The table covers 10 crystals that contain zirconium. Each row gives mean nearest-neighbour distance, formation energy and density of states near the Fermi level as calculated with r2SCAN, using VASP. The calculations do not tell us whether every one of these crystals can be made, and some are known only on paper.

| crystal | structure | mean nearest-neighbour distance (Å) | formation energy (eV/atom) | DOS within 0.2 eV of the Fermi level (states/eV per atom) |
|---|---|---|---|---|
| ZrNbO4 | R-3m | 2.161 | -3.14 | 1.05 |
| ZrB2 | P6/mmm | 2.069 | -1.07 | 0.10 |
| ZrTiC | R3m | 2.184 | -0.74 | 0.57 |
| ZrVC2 | P4/mmm | 2.207 | -0.59 | 0.47 |
| SrZrTi2O6 | P4/mmm | 2.070 | -3.09 | 0.49 |
| Zr4TiN5 | R-3m | 2.252 | -1.96 | 0.35 |
| Zr6In2Ni | P-62m | 2.844 | -0.33 | 1.18 |
| ZrHf2PC | R3m | 2.399 | -0.90 | 0.74 |
| ZrNbV2Si4 | Pmm2 | 2.515 | -0.35 | 0.61 |
| ZrAlInC | P-6m2 | 2.410 | -0.35 | 0.51 |

The mean nearest-neighbour distance ranges from 2.069 Å for ZrB2 up to 2.844 Å for Zr6In2Ni. I see a tendency for the mean nearest-neighbour distance to be larger in crystals whose formation energy is higher. Against this tendency, ZrB2 has a higher formation energy than ZrNbO4 (-1.07 eV/atom against -3.14 eV/atom) and yet a smaller mean nearest-neighbour distance (2.069 Å against 2.161 Å). I find the same kind of exception when I compare ZrTiC with Zr4TiN5. With -0.74 eV/atom against -1.96 eV/atom, ZrTiC has the higher formation energy, and still its mean nearest-neighbour distance is smaller: 2.184 Å, where Zr4TiN5 gives 2.252 Å.